The table below lists the shear modulus, Poisson's ratio and minimum optical phonon frequency of 10 crystals of three elements, calculated with PET-OMat-S in UPET 0.3.1. You do not need a calculation for the mean atomic mass: it is determined by the formula alone.

```
crystal,structure,mean atomic mass (u),shear modulus (GPa),Poisson's ratio,min. optical phonon at Γ (cm⁻¹)
TaAl2Cu,I4/mmm,75,29,0.3927,-71.00
Ni3Cu3Si2,Pmm2,53,53,0.3630,114.87
LiVSe2,R-3m,54,17,0.3477,140.29
TaSbO5,Pm,55,66,0.3336,59.16
Ir3RuO8,Cmmm,67,101,0.3321,160.65
CdBi2O6,P-31m,70,34,0.3290,65.89
NiPtMo,Imm2,117,103,0.3144,129.96
Fe2NiPt5,I4/mmm,143,93,0.2529,57.62
TiVSi4,P2_1/m,35,85,0.2479,168.78
Mo3Si5Ge,Cm,56,155,0.1844,148.49
```

The shear modulus ranges from 17 GPa for LiVSe2 to 155 GPa for Mo3Si5Ge. If you compare the Poisson's ratio and the shear modulus column, you will see that a higher Poisson's ratio mostly goes with a lower shear modulus. Not every pair fits. Take TaSbO5 (Poisson's ratio 0.3336, shear modulus 66 GPa) and CdBi2O6 (Poisson's ratio 0.3290, shear modulus 34 GPa): TaSbO5 has the higher Poisson's ratio, yet its shear modulus is higher. Compare Ir3RuO8 and CdBi2O6. Their Poisson's ratio is almost equal, at 0.3321 and 0.3290, while the shear modulus is 101 GPa for Ir3RuO8 and 34 GPa for CdBi2O6. Frequencies listed with a minus sign are imaginary frequencies. When one appears, the structure is not stable in the form given here.